Values of band gap, volume per atom and formation energy in a set of crystals of space group I4/mcm

The table lists the band gap, volume per atom and formation energy of 8 crystals of space group I4/mcm, calculated with PBE in Quantum ESPRESSO. The mean atomic mass was obtained from the formula of each crystal, not calculated.

\begin{tabular}{lrrrr}
\hline
crystal & band gap (eV) & mean atomic mass (u) & volume per atom (Å³) & formation energy (eV/atom) \\
\hline
AlTlF4 & 4.26 & 51.2 & 14.666 & -2.972 \\
LuScO3 & 1.50 & 53.6 & 13.073 & -2.959 \\
Ba3SiO5 & 3.65 & 57.8 & 17.219 & -2.871 \\
PbTiO3 & 1.61 & 60.6 & 12.482 & -2.287 \\
CsPbF3 & 3.14 & 79.4 & 23.150 & -2.529 \\
CsPbCl3 & 2.39 & 89.3 & 36.696 & -1.583 \\
In2Ni & 0.00 & 96.1 & 19.091 & -0.112 \\
CsPbBr3 & 1.95 & 116.0 & 42.076 & -1.414 \\
\hline
\end{tabular}

The volume per atom is largest for CsPbBr3, at 42.076 Å³, and smallest for PbTiO3, at 12.482 Å³. Crystals with a higher mean atomic mass tend to have a larger volume per atom as well. The trend does not hold for PbTiO3 and AlTlF4, among others: PbTiO3 has the higher mean atomic mass of the two (60.6 u against 51.2 u) but a smaller volume per atom (12.482 Å³ against 14.666 Å³). Along CsPbF3 23.150 Å³, CsPbCl3 36.696 Å³, CsPbBr3 42.076 Å³, where one element moves down its group, each step brings a rise in volume per atom. Grouping the crystals by whether they contain caesium gives a mean volume per atom of 33.974 Å³ for the 3 that do and 15.306 Å³ for the others.

Band gaps calculated with PBE are usually smaller than measured ones.